**Table of density, refractive index and minimum optical phonon frequency for crystals that contain boron**

The data set covers 19 crystals that contain boron. For each crystal it gives density, refractive index and minimum optical phonon frequency, calculated with PBEsol using VASP 6.6.1.

```
crystal     structure  density (g/cm³)  long-wavelength refractive index  min. optical phonon at Γ (cm⁻¹)
NaBH4        P4_2/nmc             1.19                             1.632                              106
Na2BH4ClO4     P4/nmm             2.14                             1.566                              114
LiBC         P6_3/mmc             2.19                             3.477                              179
B2S3           P3_121             2.24                             2.581                               60
BPO4           P3_121             3.02                             1.681                               87
AlBN2          Pmn2_1             3.41                             2.201                              280
ScAl2BN4        P-42m             3.42                             2.477                              259
AlB3N4          P-43m             3.44                             2.173                              454
MgTiB2O6          R-3             3.47                             2.075                              234
ScAlB2N4          R3m             3.49                             2.536                              −54
ScBN2             R3m             3.54                             2.804                              165
AlBO3            R-3c             3.59                             1.803                              314
B3AsP2           P3m1             3.83                             3.087                              154
Al2BN3           Immm             4.00                             2.558                             −705
Al2InBN4        P-42m             4.78                             2.434                              206
SnBN2Cl         I-4m2             4.79                             2.579                              163
NbBO4        I4_1/amd             5.26                             2.433                              143
MgHfB2O6          R-3             5.47                             1.873                              164
BBiO4             I-4             5.71                             2.381                              160
```

The minimum optical phonon frequencies and the refractive indices in this table are not clearly related.

A negative value in the phonon table stands for an imaginary frequency. An imaginary frequency means the structure is not stable in this form.